### Results for crystals that contain hafnium: Debye temperature, Poisson's ratio and formation energy

For 10 crystals that contain hafnium, we calculated the Debye temperature, Poisson's ratio and formation energy with SevenNet-l3i5, using SevenNet 0.13.0. The results are collected in the table.

| crystal | elastic Debye temperature (K) | Poisson's ratio | formation energy (eV/atom) |
|---|---|---|---|
| Hf3Mo3Sn2 (R32) | 249.85 | 0.357 | −0.22 |
| ZrHfNb2VN5 (Imm2) | 439.15 | 0.371 | −1.28 |
| HfTiN2 (C2/m) | 547.87 | 0.296 | −1.68 |
| ZrHfGe2O8 (I-4) | 523.10 | 0.325 | −2.55 |
| Ca2HfRuO6 (C2/m) | 458.93 | 0.337 | −2.57 |
| HfWCN (P4/mmm) | 372.73 | 0.353 | −0.56 |
| Hf4TiC5 (R-3m) | 563.90 | 0.209 | −0.96 |
| HfVN2 (P-6m2) | 519.02 | 0.311 | −1.31 |
| HfTa3O8 (C2/m) | 387.55 | 0.370 | −2.77 |
| ZrHfTi2N4O2 (P1) | 518.79 | 0.324 | −2.02 |

The Debye temperature and the formation energy vary here without any evident relation to each other.